You'll find 9 crystals of space group R3c that contain oxygen listed below together with their lattice parameter c and volume per atom, each calculated with SevenNet-l3i5+D3(BJ) using SevenNet.

```
crystal    c (Å)  volume per atom (Å³)
ScGaO3   13.8025                 10.77
AlGaO3   13.2489                  9.21
ZnGeO3   13.1750                  9.77
ScInO3   14.4735                 12.37
MgSiO3   12.3996                  8.43
ScAlO3   13.2053                  9.83
LaBiO3   14.9789                 16.90
GaBiO3   13.7163                 12.16
GaInO3   13.9189                 11.29
```

In most cases a larger lattice parameter c goes with a larger volume per atom, although there are exceptions. There are exceptions, such as ScGaO3 compared with GaBiO3. The lattice parameter c is larger for ScGaO3, at 13.8025 Å rather than 13.7163 Å, and yet the volume per atom is smaller, at 10.77 Å³ rather than 12.16 Å³. Down the group, the lattice parameter c climbs step by step: ScAlO3 13.2053 Å, ScGaO3 13.8025 Å, ScInO3 14.4735 Å.